Calculated gap between filled and empty levels and change in volume per atom for a set of point defects in crystals that contain titanium

Here we give the gap between filled and empty levels and change in volume per atom for 8 point defects in crystals that contain titanium. These are calculated values, obtained with PBE in Quantum ESPRESSO 7.5.

```
crystal     crystal structure                      defect  gap between filled and empty levels (eV)  change in volume (%)
Ba2HfTiO6              P4/mmm  Sc-doped, cell of 40 atoms                                      0.00                 1.776
ZrTiPb2O6                P4mm                    16.7% Cl                                      0.00                42.043
La2TiPbO6                 R-3  Sb-doped, cell of 40 atoms                                      0.00                 1.399
BaSr2Ti3O9              P-3m1  Cl-doped, cell of 30 atoms                                      0.00                 4.392
Sr2HfTiO6                I4/m   N-doped, cell of 40 atoms                                      0.52                 0.575
SrTi2PbO6                Pmm2                     8.33% N                                      0.73                 1.110
ZrTiO4                  I-4m2                    11.1% Pd                                      1.37                 0.441
Sr3Ti2O7               I4/mmm  Ca-doped, cell of 24 atoms                                      1.92                -0.907
```

Sorting the table by change in volume per atom shows the gap between filled and empty levels mostly decreasing as the change in volume per atom increases. The rule does not hold for every pair. Although SrTi2PbO6 with 8.33% N has the larger change in volume per atom (1.110 %, compared with 0.575 % for N-doped Sr2HfTiO6), its gap between filled and empty levels of 0.73 eV is larger than the 0.52 eV of N-doped Sr2HfTiO6.